For 8 crystals of two elements, we calculated the density of states near the Fermi level and mean nearest-neighbour distance with PW91, using GPAW. The results are given below.

| crystal | structure | DOS within 0.2 eV of the Fermi level (states/eV per atom) | mean nearest-neighbour distance (Å) |
|---|---|---|---|
| ReB2 | P6_3/mmc | 0.217 | 1.9607 |
| FeCo | CsCl type | 0.718 | 2.4668 |
| FeCo3 | Cu3Au type | 1.021 | 2.5107 |
| TiSi2 | Fddd | 0.375 | 2.5450 |
| Al2Au | antifluorite | 0.306 | 2.6262 |
| TiRu | CsCl type | 0.264 | 2.6675 |
| Fe3Sn | Cu3Au type | 0.799 | 2.6951 |
| YAl2 | cubic Laves | 0.589 | 2.9437 |

FeCo3 has the highest density of states near the Fermi level in the table, and ReB2 has the lowest density of states near the Fermi level. Ordering the crystals by density of states near the Fermi level does not produce a recognizable trend in the mean nearest-neighbour distance. The mean density of states near the Fermi level is 0.846 states/eV per atom among the 3 crystals that contain iron and 0.350 states/eV per atom among the rest.